### Calculated formation energy, lattice parameter a and density, crystals of space group P3m1

For 13 crystals of space group P3m1, the formation energy, lattice parameter a and density were calculated with vdW-DF in SIESTA and collected in the table below. Mean atomic masses were taken from the formulas, not from the calculations.

| crystal | formation energy (eV/atom) | mean atomic mass (u) | a (Å) | density (g/cm³) |
|---|---|---|---|---|
| Nb4Mo2C3N3 | -0.7397 | 53.5 | 3.0217 | 8.027 |
| Ta2Nb4C3N3 | -0.9533 | 67.6 | 3.0669 | 9.904 |
| WSi2C3 | 0.0627 | 46.0 | 3.1423 | 6.518 |
| Zr2Nb4C3N3 | -1.0946 | 52.7 | 3.1423 | 7.375 |
| MoSi2C3 | 0.0481 | 31.4 | 3.1477 | 4.440 |
| Al2PN | -0.8745 | 24.7 | 3.5311 | 2.599 |
| MgZrSeC | -0.3847 | 51.6 | 4.0267 | 3.668 |
| ZrCdSeC | -0.1002 | 73.7 | 4.1040 | 4.987 |
| ZnCdSeS | -0.8192 | 72.2 | 4.1613 | 4.645 |
| MgCdSeS | -1.1620 | 61.9 | 4.2655 | 3.742 |
| ZnHg3Se2S2 | -0.4925 | 111.2 | 4.2754 | 6.657 |
| CaZrSeC | -0.6751 | 55.6 | 4.3225 | 3.376 |
| CdHgSeS | -0.5630 | 106.0 | 4.3533 | 6.053 |

Knowing the mean atomic mass of a crystal here gave no clear indication of its formation energy. WSi2C3 came out with the highest formation energy (0.0627 eV/atom), while MgCdSeS had the lowest (-1.1620 eV/atom). The mean formation energy was -0.9155 eV/atom for the 4 crystals that contain nitrogen and -0.4540 eV/atom for the rest.